# Table of band gap, mean nearest-neighbour distance and ionisation energy for films with (100) faces

The table below lists the band gap, mean nearest-neighbour distance and ionisation energy of 12 films with (100) faces, calculated with PBEsol in the unnamed code.

| crystal | crystal structure | film | band gap (eV) | mean nearest-neighbour distance (Å) | ionisation energy (eV) |
|---|---|---|---|---|---|
| Li2VAlO4(100) | Pmmn | 6.1 Å | 0.188 | 1.84 | 2.60 |
| KAg2AsO4(100) | I-42m | 8.8 Å | 0.603 | 1.96 | 5.26 |
| Cd4HgTe5(100) | I-4 | 20.5 Å | 0.631 | 2.76 | 5.13 |
| In5Bi2P3(100) | I-4m2 | 4.4 Å | 0.636 | 2.57 | 4.36 |
| Cu2SiTe3(100) | Imm2 | 4.2 Å | 0.639 | 2.46 | 4.60 |
| Cu2SiS3(100) | Cmc2_1 | 16.2 Å | 1.426 | 2.16 | 5.12 |
| Ag2SiSe3(100) | Cmc2_1 | 6.0 Å | 1.460 | 2.36 | 5.40 |
| MgZn2Hg2Te5(100) | I-4m2 | 4.5 Å | 1.484 | 2.64 | 5.12 |
| HfSnO4(100) | Cmmm | 13.6 Å | 1.501 | 2.02 | 7.53 |
| HgSO4(100) | Pmn2_1 | 13.1 Å | 1.536 | 1.61 | 7.56 |
| Mg2AlAgS4(100) | I-42m | 8.5 Å | 1.626 | 2.29 | 6.27 |
| ZnCd2S3(100) | C2 | 12.0 Å | 1.680 | 2.37 | 6.02 |

Of the crystals listed, ZnCd2S3(100) has the largest band gap, at 1.680 eV, and Li2VAlO4(100) has the smallest, at 0.188 eV. Crystals with a larger band gap generally have a higher ionisation energy as well. Compared with KAg2AsO4(100), Cu2SiTe3(100) has a larger band gap (0.639 eV versus 0.603 eV) but a lower ionisation energy (4.60 eV versus 5.26 eV), contrary to the general pattern. The ionisation energy of MgZn2Hg2Te5(100) is 5.12 eV, that of HfSnO4(100) is 7.53 eV, even though their band gap is nearly identical (1.484 eV and 1.501 eV).